## Table of band gaps for crystals of space group Pmn2_1 that contain nitrogen

Below are the band gaps of 6 crystals of space group Pmn2_1 that contain nitrogen. None of these numbers are measured. They come from PBE calculations done in GPAW 26.7.0. Before these calculations, the structures had been relaxed with a different method, PBEsol. Keep in mind that the average atomic mass is simply worked out from the formula and involves no calculation of the crystal. As is usual for PBE, the band gaps here are likely smaller than what would be measured.

```
crystal,mean atomic mass (u),band gap (eV)
Zn3WN4,54.50,2.6
Al3InN4,31.47,2.0
In2PN,68.66,0.0
Ga3InN4,47.50,1.1
HfTiN,80.12,0.0
GaAlN2,31.18,3.0
```

In most cases, a crystal whose mean atomic mass is higher has a band gap that is smaller. The trend does not hold everywhere. Zn3WN4 has a higher mean atomic mass than Al3InN4 (54.50 u vs. 31.47 u), and still its band gap (2.6 eV) is larger than that of Al3InN4 (2.0 eV).